The following table contains calculated values of the minimum direct gaps for 16 crystals that contain tantalum. The calculations were carried out in the unnamed code with HSEsol. Relaxation of the crystal structures had been carried out with PBEsol in advance. The values of the mean atomic mass follow directly from the chemical formula and are not calculated results.

<table>
<tr><th>crystal</th><th>structure</th><th>mean atomic mass (u)</th><th>minimum direct gap (eV)</th></tr>
<tr><td>TaVO5</td><td>P2/m</td><td>44.6</td><td>2.264</td></tr>
<tr><td>TaAlO4</td><td>Cmc2_1</td><td>45.3</td><td>4.771</td></tr>
<tr><td>Ta3VO10</td><td>Pm</td><td>53.8</td><td>3.104</td></tr>
<tr><td>TaCu3S4</td><td>P-43m</td><td>62.5</td><td>3.413</td></tr>
<tr><td>Ta2O5</td><td>Pmm2</td><td>63.1</td><td>4.050</td></tr>
<tr><td>LaTa2AgO7</td><td>I-4m2</td><td>65.5</td><td>2.652</td></tr>
<tr><td>Ba2TaInO6</td><td>P4/mmm</td><td>66.6</td><td>3.333</td></tr>
<tr><td>Ba3SrTa2O9</td><td>P-3m1</td><td>67.0</td><td>5.056</td></tr>
<tr><td>Ba4Ta2O9</td><td>P6_3/m</td><td>70.3</td><td>5.641</td></tr>
<tr><td>ScTaPb2O6</td><td>Amm2</td><td>73.6</td><td>3.812</td></tr>
<tr><td>TaNbN2</td><td>Imm2</td><td>75.5</td><td>1.163</td></tr>
<tr><td>TaBiO4</td><td>Cmmm</td><td>75.7</td><td>2.800</td></tr>
<tr><td>TaBiO4</td><td>P-4m2</td><td>75.7</td><td>2.304</td></tr>
<tr><td>Ba2TaBiO6</td><td>R-3</td><td>76.1</td><td>3.543</td></tr>
<tr><td>TaCu3Se4</td><td>P-43m</td><td>85.9</td><td>2.926</td></tr>
<tr><td>TaCu3Te4</td><td>P-43m</td><td>110.2</td><td>2.285</td></tr>
</table>

The smallest minimum direct gap is obtained for TaNbN2, with 1.163 eV, and the largest for Ba4Ta2O9, with 5.641 eV. In this set of crystals, the minimum direct gap shows no clear dependence on the mean atomic mass. For the 4 crystals that contain barium, the mean minimum direct gap is 4.393 eV. For the remaining crystals it is 2.962 eV. Along TaCu3S4 3.413 eV, TaCu3Se4 2.926 eV, TaCu3Te4 2.285 eV, where only one element moves down its group, each step is accompanied by a fall in the minimum direct gap.